The table lists the net spin moment per atom and density of states near the Fermi level of 10 single layers, calculated with PBEsol in CP2K 2026.2.

\begin{tabular}{lrr}
\hline
crystal & net moment per atom (μB) & DOS within 0.2 eV of the Fermi level (states/eV per atom) \\
\hline
HfVSeS3 & 0.172 & 0.4 \\
VSeS & 0.294 & 0.4 \\
Cr3Se4 & 1.429 & 0.4 \\
MnFeP2O6 & 0.900 & 0.5 \\
NiTe & 0.060 & 1.1 \\
FeRuTeC & 0.429 & 0.7 \\
VS2 & 0.292 & 0.4 \\
VWSe4 & 0.092 & 0.6 \\
MnFeP2Te6 & 0.472 & 0.3 \\
FeICl & 1.333 & 0.8 \\
\hline
\end{tabular}

For these crystals, knowing the density of states near the Fermi level says little about the net spin moment per atom. Of all entries, NiTe has the highest density of states near the Fermi level, at 1.1 states/eV per atom, and MnFeP2Te6 the lowest, at 0.3 states/eV per atom. The 3 crystals that contain sulfur have a mean density of states near the Fermi level of 0.4 states/eV per atom, the others 0.6 states/eV per atom.